### Lattice parameter b, minimum direct gap and volume per atom of crystals of space group Pm

For 10 crystals of space group Pm, lattice parameter b, minimum direct gap and volume per atom were calculated with vdW-DF-C09, using SIESTA. The results are tabulated below. Mean atomic mass follows directly from composition and needs no calculation.

| crystal | b (Å) | minimum direct gap (eV) | volume per atom (Å³) | mean atomic mass (u) |
|---|---|---|---|---|
| TaNb2VO10 | 3.7707 | 1.7 | 13.43 | 41.3 |
| TaNb2SbO10 | 3.8618 | 1.6 | 14.06 | 46.3 |
| Ta3VS10 | 4.4427 | 0.7 | 25.96 | 65.3 |
| SiGe5N8 | 3.0805 | 2.2 | 12.31 | 35.9 |
| Zn2CdSnO4 | 3.2601 | 1.8 | 13.47 | 53.2 |
| TaNb2PO10 | 3.7406 | 1.4 | 13.01 | 39.8 |
| ScSb3Te5Se | 4.2039 | 0.5 | 30.88 | 112.7 |
| WMoO6 | 3.7351 | 2.1 | 12.25 | 47.0 |
| Ge4Se3S | 3.8650 | 0.9 | 22.16 | 69.9 |
| BaSrTi2O6 | 3.9371 | 2.2 | 12.28 | 41.7 |

The table shows minimum direct gap falling as volume per atom rises. Crystals with a larger volume per atom mostly have a smaller minimum direct gap. Zn2CdSnO4 and TaNb2PO10 go against this tendency. Zn2CdSnO4 has the larger volume per atom (13.47 Å³ against 13.01 Å³), yet its minimum direct gap is larger: 1.8 eV against 1.4 eV.